Calculated mean nearest-neighbour distance, effective electron mass and band gap for crystals of space group R3m

Below you find the mean nearest-neighbour distance, effective electron mass and band gap of 9 crystals of space group R3m. None of these values were measured. They were calculated with optB86b-vdW in VASP.

```
crystal     mean nearest-neighbour distance (Å)  electron mass (mₑ)  band gap (eV)
Mg2Hg3SeS4                                 2.51                0.06            0.3
GeSnP2                                     2.42                0.33            0.4
Ga2TeSe                                    2.52                0.10            0.4
ZnSnSe2                                    2.57                0.35            0.6
GaBSbAs                                    2.24                0.31            0.7
MoTeSe                                     2.61                0.58            0.7
Al2TeSe                                    2.56                0.36            0.9
ZnSnS2                                     2.44                0.43            0.9
MgScGaO4                                   1.98                0.43            3.2
```

The band gap is largest for MgScGaO4. Its value is 3.2 eV. The band gap is smallest for Mg2Hg3SeS4. Its value is 0.3 eV. The effective electron mass and the band gap tend to move together. Where the effective electron mass is larger, the band gap is usually larger too. A few crystals may not follow this. The trend has exceptions, and MoTeSe and Al2TeSe are one example. MoTeSe has a larger effective electron mass than Al2TeSe (0.58 mₑ versus 0.36 mₑ). Still, the band gap of MoTeSe is smaller (0.7 eV versus 0.9 eV).